Crystals of the CsCl type: calculated transverse speed of sound, heat capacity at 300 K and entropy at 298 K

Here we have 9 crystals of the CsCl type, and for each of them the transverse speed of sound, heat capacity at 300 K and entropy at 298 K as calculated with PBE. The calculations were run in Quantum ESPRESSO.

\begin{tabular}{lrrr}
\hline
crystal & transverse speed of sound (km/s) & isobaric heat capacity at 300 K (J/(K·mol of atoms)) & entropy at 298 K (J/(K·mol of atoms)) \\
\hline
AlRh & 3.4 & 23.0 & 26 \\
AlRu & 3.7 & 23.2 & 26 \\
AlNi & 3.5 & 23.2 & 27 \\
AlIr & 2.6 & 23.0 & 28 \\
ZrRu & 3.0 & 24.1 & 33 \\
HfRu & 2.7 & 24.2 & 35 \\
TaNb & 2.0 & 25.3 & 39 \\
YZn & 2.4 & 25.4 & 43 \\
YCu & 2.4 & 25.3 & 43 \\
\hline
\end{tabular}

The entropy at 298 K and the transverse speed of sound tend to run against each other. Where the entropy at 298 K is higher, the transverse speed of sound is mostly lower. The tendency does not always hold. For YZn the entropy at 298 K is 43 J/(K·mol of atoms), for TaNb it is 39 J/(K·mol of atoms). The transverse speed of sound of YZn is 2.4 km/s, which is higher than the 2.0 km/s of TaNb. Grouping by whether they contain aluminium, we find a mean transverse speed of sound of 3.3 km/s for the 4 that do and 2.5 km/s for those that do not. No crystal in the table exceeds AlRu in transverse speed of sound, which reaches 3.7 km/s there, and none falls below TaNb, at 2.0 km/s.